Table of elastic constant C12, mean nearest-neighbour distance and elastic constant C13 for crystals of two elements

Using UPET 0.3.1 with PET-OMAD-S, I obtained elastic constant C12, mean nearest-neighbour distance and elastic constant C13 for 10 crystals of two elements. These are listed in the table.

```
crystal         C12 (GPa)  mean nearest-neighbour distance (Å)  C13 (GPa)
KN3 (R-3m)           7.68                               1.5957         15
KC (I4_1/acd)       16.16                               2.1196         12
Si5Ge (P3m1)        52.11                               2.3573         43
LiO (P6_3/mmc)      61.00                               1.7836          9
SnN3 (R-3m)         97.86                               1.6683         45
InN (wurtzite)     102.50                               2.1587         87
WN2 (P6_3/mmc)     197.76                               1.6241        204
Rh2O3 (R-3c)       197.80                               2.0211        200
CuIr (P4/mmm)      228.34                               2.6213        178
RuO2 (rutile)      249.67                               1.9396        195
```

I find the largest mean nearest-neighbour distance for CuIr (2.6213 Å) and the smallest for KN3 (1.5957 Å). No clear connection between the elastic constant C12 and the mean nearest-neighbour distance shows up in these results.